Table of density of states near the Fermi level and energy above the bulk for sheets that contain tellurium

Listed are 13 sheets that contain tellurium with their density of states near the Fermi level and energy above the bulk, all calculated with rVV10 as implemented in VASP.

```
crystal             form  DOS within 0.2 eV of the Fermi level (states/eV per atom)  energy above the bulk (J/m²)
MgTiSnTe4   single layer                                                       0.53                          0.47
TiVP2Te6    single layer                                                       0.63                          0.41
GaGeSbTe4   single layer                                                       0.67                          0.52
MgSiTe3         2 layers                                                       0.47                          0.40
CrTe2           2 layers                                                       0.63                          0.62
VCr2Te4Se2      2 layers                                                       0.54                          0.55
TaSnTe4         2 layers                                                       0.38                          0.43
Zr2TiWTe8       2 layers                                                       0.62                          0.47
B2TeC           2 layers                                                       0.25                          0.70
SnPbTeSe2       2 layers                                                       0.42                          0.53
Sn2TeSeS2   single layer                                                       0.24                          0.38
VNi3Te8         2 layers                                                       0.62                          0.61
NbWTe4          2 layers                                                       0.56                          0.50
```

The densities of states near the Fermi level span 0.24 states/eV per atom (Sn2TeSeS2) to 0.67 states/eV per atom (GaGeSbTe4). In this set, energies above the bulk and densities of states near the Fermi level vary without any clear connection. The 4 crystals that contain tin have a mean density of states near the Fermi level of 0.39 states/eV per atom, the others one of 0.55 states/eV per atom.